The 6 crystals of space group F-43m that contain iodine below are listed with their lattice parameter a and maximum zone-centre phonon frequency without LO shift, computed by MACE-MPA-0 in MACE 0.3.16.

```json
[
  {"crystal": "KIO4", "a (Å)": 8.316, "max. phonon at Γ, no LO shift (cm⁻¹)": 796.7},
  {"crystal": "RbIO4", "a (Å)": 8.420, "max. phonon at Γ, no LO shift (cm⁻¹)": 807.3},
  {"crystal": "Co2CuP2I2", "a (Å)": 10.564, "max. phonon at Γ, no LO shift (cm⁻¹)": 359.9},
  {"crystal": "CuIr2P2I2", "a (Å)": 10.675, "max. phonon at Γ, no LO shift (cm⁻¹)": 334.8},
  {"crystal": "CuRu2P2I2", "a (Å)": 10.727, "max. phonon at Γ, no LO shift (cm⁻¹)": 326.9},
  {"crystal": "CuRh2P2I2", "a (Å)": 10.734, "max. phonon at Γ, no LO shift (cm⁻¹)": 304.7}
]
```

Of the crystals listed, CuRh2P2I2 has the largest lattice parameter a (10.734 Å) and KIO4 the smallest (8.316 Å). Crystals with a larger lattice parameter a tend to have a lower maximum zone-centre phonon frequency without LO shift. The trend does not hold for RbIO4 relative to KIO4: lattice parameter an 8.420 Å against 8.316 Å, maximum zone-centre phonon frequency without LO shift 807.3 cm⁻¹ against 796.7 cm⁻¹. The crystal with the larger lattice parameter a thus has the higher maximum zone-centre phonon frequency without LO shift.